Crystals with the zinc-blende structure: calculated lattice parameter a and density

For 13 crystals with the zinc-blende structure, we calculated the lattice parameter a and density using SevenNet-0+D3(BJ) as implemented in SevenNet 0.13.0, and the results are collected here.

```
crystal,a (Å),density (g/cm³)
GaN,4.5168,6.04
CuI,5.9581,5.98
AgI,6.5015,5.67
InSb,6.5472,5.60
CuBr,5.6160,5.38
ZnSe,5.6660,5.27
CuCl,5.3381,4.32
AlSb,6.1570,4.23
GaP,5.4415,4.15
LiI,6.2688,3.61
MgSe,5.9191,3.31
MgO,4.5786,2.79
MgS,5.6236,2.11
```

Here the lattice parameter a and the density appear largely unrelated. GaN and MgO are close in lattice parameter a (4.5168 Å, 4.5786 Å) yet far apart in density (6.04 g/cm³, 2.79 g/cm³).

The 3 crystals that contain magnesium have a mean density of 2.74 g/cm³, compared with 5.03 g/cm³ for the rest. GaN shows the highest density in the table, at 6.04 g/cm³, while MgS shows the lowest, at 2.11 g/cm³.